The band gap and maximum zone-centre phonon frequency without LO shift of crystals of space group Imm2

Below, 10 crystals of space group Imm2 are compared by their band gap and maximum zone-centre phonon frequency without LO shift, each calculated with LDA as implemented in SIESTA.

```
crystal     band gap (eV)  max. phonon at Γ, no LO shift (cm⁻¹)
Zn3Te2Se            1.100                                 230.5
Al2GaSb3            0.813                                 323.0
Cd3Te2Se            0.536                                 195.6
Cd4HgSe5            0.197                                 211.1
Ga3Sb2P             0.179                                 356.9
Ga3Sb2As            0.000                                 261.4
NbNiPt              0.000                                 230.8
NiPtMo              0.000                                 236.1
TaNbBi2             0.000                                 217.2
GaIn2Sb2As          0.000                                 224.9
```

Splitting the table helps here: the 3 crystals that contain selenium average 0.611 eV in band gap, the remaining ones 0.142 eV. No obvious connection between the band gap and the maximum zone-centre phonon frequency without LO shift emerges from these values.

The band gaps here come from LDA, which usually gives smaller values than are measured.